We calculate the Young's modulus and formation energy of 6 crystals of three elements with r2SCAN in VASP and collect the values in the table below.

| crystal | structure | Young's modulus (GPa) | formation energy (eV/atom) |
|---|---|---|---|
| YBiO3 | P3m1 | 114.0 | -2.5432 |
| CdSiO3 | R-3c | 332.1 | -2.1263 |
| ScInTe2 | R-3m | 55.9 | -1.0043 |
| Sn2SbBr | P-6m2 | 38.7 | -0.2427 |
| AlGa2Sb3 | P3m1 | 82.9 | -0.2384 |
| Hg6Se5S | R3 | 36.8 | -0.2271 |

YBiO3 shows the lowest formation energy, -2.5432 eV/atom, and Hg6Se5S the highest, -0.2271 eV/atom. The formation energy and the Young's modulus largely move in opposite directions. CdSiO3 breaks the pattern relative to YBiO3. Its formation energy is higher (-2.1263 eV/atom against -2.5432 eV/atom), and still its Young's modulus is higher (332.1 GPa against 114.0 GPa).